# Calculated density and mean nearest-neighbour distance for crystals that contain copper

For 8 crystals that contain copper, the table reports the density and mean nearest-neighbour distance. These are calculated values: UPET 0.3.1 was used with PET-OMat-S+D3(BJ) throughout. The mean atomic mass in the table is not a result of the calculations. It follows directly from the chemical formula.

```
crystal       structure  density (g/cm³)  mean atomic mass (u)  mean nearest-neighbour distance (Å)
CuH4Cl2O2          Pmna              2.7                 18.94                                1.341
GaCuTe2           I-42d              6.0                 97.12                                2.574
GaCuSe2           I-42d              5.6                 72.80                                2.405
Zn2CuAs2O8          P-1              4.9                 36.32                                1.774
TlCuSe2           I-42d              7.0                106.47                                2.475
CuCl        zinc blende              4.4                 49.50                                2.303
GaCuSeS              Cc              5.1                 61.08                                2.308
GaCuS2            I-42d              4.5                 49.35                                2.283
```

As a general tendency, the mean atomic mass is higher where the mean nearest-neighbour distance is larger. GaCuTe2 and TlCuSe2 go against this tendency. The mean nearest-neighbour distance of GaCuTe2 (2.574 Å) is larger than that of TlCuSe2 (2.475 Å), yet its mean atomic mass (97.12 u) is lower than the mean atomic mass of TlCuSe2 (106.47 u). The mean nearest-neighbour distance ranges from 1.341 Å for CuH4Cl2O2 to 2.574 Å for GaCuTe2.